# Computed density of states near the Fermi level, density and mean nearest-neighbour distance for a set of crystals that contain silver

The density of states near the Fermi level, density and mean nearest-neighbour distance shown for these 9 crystals that contain silver are calculated values, obtained with LDA in GPAW 26.7.0. The mean atomic mass is not a calculated result. It follows directly from the chemical formula.

| crystal | structure | DOS within 0.2 eV of the Fermi level (states/eV per atom) | density (g/cm³) | mean nearest-neighbour distance (Å) | mean atomic mass (u) |
|---|---|---|---|---|---|
| YAg | CsCl type | 0.662 | 7.39 | 3.0623 | 98.4 |
| La2GaInAg4 | R-3m | 0.371 | 8.79 | 2.9930 | 111.7 |
| Zr2Ag | I4/mmm | 0.648 | 8.09 | 2.9510 | 96.8 |
| La2GaAg4Pb | R-3m | 0.302 | 9.52 | 2.8994 | 123.3 |
| MgAg3 | Cu3Au type | 0.277 | 8.86 | 2.8461 | 87.0 |
| InAg | P6/mmm | 0.346 | 8.68 | 2.8242 | 111.3 |
| ScGaAg2 | Heusler | 0.354 | 8.31 | 2.7780 | 82.6 |
| Al2Cu3Ag3 | Pmm2 | 0.315 | 8.57 | 2.6077 | 71.0 |
| Ag2Cl3 | R-3c | 0.972 | 5.12 | 2.5516 | 64.4 |

- As a rule, though not without exceptions, the density is lower where the density of states near the Fermi level is higher.
- One pair that goes against it is La2GaInAg4 and Al2Cu3Ag3. Although La2GaInAg4 has the higher density of states near the Fermi level, 0.371 states/eV per atom compared with 0.315 states/eV per atom, its density of 8.79 g/cm³ is higher than the 8.57 g/cm³ of Al2Cu3Ag3.
- No other crystal in the table reaches the density of states near the Fermi level of Ag2Cl3, 0.972 states/eV per atom, and none falls below that of MgAg3, 0.277 states/eV per atom.